**Computed minimum direct gaps for a set of crystals of three elements**

This table contains calculated minimum direct gaps for 9 crystals of three elements. Method: PW91. Code: GPAW. All calculations use structures previously relaxed with PBE. Mean atomic masses are derived from the formulas, not from the calculations.

| crystal | structure | minimum direct gap (eV) | mean atomic mass (u) |
|---|---|---|---|
| CuAgS | Pnma | 0.563 | 67.83 |
| PbTiO3 | P4mm | 2.865 | 60.61 |
| HfTiS4 | Pc | 0.607 | 59.10 |
| InCuO2 | P6_3/mmc | 0.603 | 52.59 |
| Li6Br3N | I4/m | 2.342 | 29.54 |
| MgGeO3 | C2/c | 3.157 | 28.99 |
| Ge2CO6 | C222 | 3.406 | 28.14 |
| TiSiO4 | R-3m | 3.254 | 23.32 |
| MgSiN2 | Pna2_1 | 4.423 | 20.10 |

The table shows a broad inverse relation between minimum direct gap and mean atomic mass: a larger minimum direct gap usually accompanies a lower mean atomic mass. An exception is PbTiO3: its minimum direct gap is larger than that of InCuO2 (2.865 eV against 0.603 eV), yet its mean atomic mass is higher (60.61 u against 52.59 u).